### Calculated values of volume per atom, maximum zone-centre phonon frequency without LO shift and formation energy across crystals of space group Pmm2 that contain iodine

The table that follows reports the volume per atom, maximum zone-centre phonon frequency without LO shift and formation energy of 6 crystals of space group Pmm2 that contain iodine, each calculated with PET-MAD-S 1.6 in UPET 0.3.1.

| crystal | volume per atom (Å³) | max. phonon at Γ, no LO shift (cm⁻¹) | formation energy (eV/atom) |
|---|---|---|---|
| KCuAgI3 | 33.6 | 137 | -0.834 |
| Cs2Pb2I3Br3 | 46.5 | 148 | -1.453 |
| KNaAgI3 | 38.9 | 195 | -1.238 |
| CaCdAsI | 38.2 | 247 | -0.905 |
| CaMgAsI | 36.3 | 335 | -1.117 |
| Cs2Pb2I3F3 | 40.3 | 375 | -1.929 |

Among these crystals, Cs2Pb2I3Br3 has the largest volume per atom at 46.5 Å³, while KCuAgI3 has the smallest at 33.6 Å³. As a rule, though not without exceptions, a larger volume per atom goes along with a lower formation energy in this set. Compare Cs2Pb2I3Br3 with Cs2Pb2I3F3. The volume per atom is larger for Cs2Pb2I3Br3 (46.5 Å³ against 40.3 Å³), but the formation energy of Cs2Pb2I3Br3 is higher (-1.453 eV/atom against -1.929 eV/atom).